On the band gaps of crystals that contain aluminium

For 11 crystals that contain aluminium I calculated the band gaps with mBJ, using VASP, and the following table sets out the results. For the structures I relied on a prior relaxation with PBE, a separate method from the one behind these numbers. The mean atomic mass is taken from the formula, so it is not a calculated result like the rest of the table.

```
crystal      structure  band gap (eV)  mean atomic mass (u)
MnAlO3             P-1          2.452                 25.98
ScAlGa2As4          Pm          1.405                 63.88
Al2GaBN4          Fmm2          4.232                 23.82
AlGaInP3            Cm          1.911                 50.74
Al2Cu2TeSe3         C2          1.560                 68.20
ScTaAl2O7         Cmmm          3.596                 35.62
CsAlH4           I-4m2          6.712                 27.32
NbAlO4           P-4m2          2.879                 30.65
AlGaO3          I4/mcm          2.217                 28.94
Al4As3P           Amm2          2.085                 45.46
AlSb          wurtzite          1.480                 74.37
```

At one end of the range in band gap stands CsAlH4 with 6.712 eV, at the other ScAlGa2As4 with 1.405 eV. Where the band gap is larger, the mean atomic mass is mostly lower. I would point to ScTaAl2O7 and MnAlO3 as a case that goes against this. Although ScTaAl2O7 has the larger band gap (3.596 eV, compared with 2.452 eV), its mean atomic mass (35.62 u) is higher than that of MnAlO3 (25.98 u).